The table covers 9 crystals that contain aluminium. Their mean nearest-neighbour distance and band gap were not measured but calculated, using AM05 as implemented in ABINIT. The column of mean atomic mass was derived from the chemical formula alone and was not calculated.

\begin{tabular}{lrrrr}
\hline
crystal & structure & mean atomic mass (u) & mean nearest-neighbour distance (Å) & band gap (eV) \\
\hline
AlF3 & ReO3 type & 20.99 & 1.81 & 7.70 \\
Al5GaN6 & R3 & 24.06 & 1.89 & 3.72 \\
Al5InN6 & R3 & 27.81 & 1.91 & 2.94 \\
Al5As2P3 & I-4m2 & 37.77 & 2.40 & 1.38 \\
AlNi & CsCl type & 42.84 & 2.48 & 0.00 \\
AlAg & CsCl type & 67.43 & 2.76 & 0.00 \\
NbAl5 & P6\_322 & 37.97 & 2.79 & 0.00 \\
TaAl & WC type & 103.97 & 2.84 & 0.00 \\
NbAl & WC type & 59.94 & 2.85 & 0.00 \\
\hline
\end{tabular}

The mean nearest-neighbour distance ranged from 1.81 Å for AlF3 to 2.85 Å for NbAl. A larger band gap tended to go with a smaller mean nearest-neighbour distance in this table.